The table lists change in volume per atom and distance to the site's neighbours for 9 silicon-doped crystals, all calculated with GFN1-xTB in tblite.

| crystal | crystal structure | defect | change in volume (%) | mean distance to neighbours (Å) |
|---|---|---|---|---|
| C | R-3m | Si-doped, cell of 64 atoms | 4.634 | 1.8005 |
| AlGa3As3P | Cm | Si-doped, cell of 32 atoms | 1.172 | 2.3529 |
| Al5As2P3 | I-4m2 | Si-doped, cell of 50 atoms | 1.048 | 2.3686 |
| BP | wurtzite | Si-doped, cell of 36 atoms | 0.790 | 1.9834 |
| GaAs | I-4m2 | Si-doped, +3% biaxial strain in the (001) plane, cell of 32 atoms | -0.028 | 2.3778 |
| AlGaIn2P4 | P3m1 | Si-doped, cell of 32 atoms | -0.032 | 2.3209 |
| Ga6SbAs5 | P31m | Si-doped, cell of 36 atoms | -0.188 | 2.3808 |
| Al2Ga3SbAs4 | R3m | Si-doped, cell of 30 atoms | -0.285 | 2.3724 |
| Ge | R-3 | Si-doped, cell of 32 atoms | -0.435 | 2.5119 |

Crystals with a larger change in volume per atom mostly have a smaller distance to the site's neighbours, though not without exceptions. Compare Si-doped AlGa3As3P with Si-doped BP: Si-doped AlGa3As3P has the larger change in volume per atom, 1.172 % against 0.790 %, and still its distance to the site's neighbours (2.3529 Å) is larger than that of Si-doped BP (1.9834 Å).

At the top of the range, Si-doped C reaches a change in volume per atom of 4.634 %. At the bottom stands Si-doped Ge with -0.435 %. On average, the change in volume per atom is 0.128 % for the 5 crystals that contain gallium and 1.509 % for the others.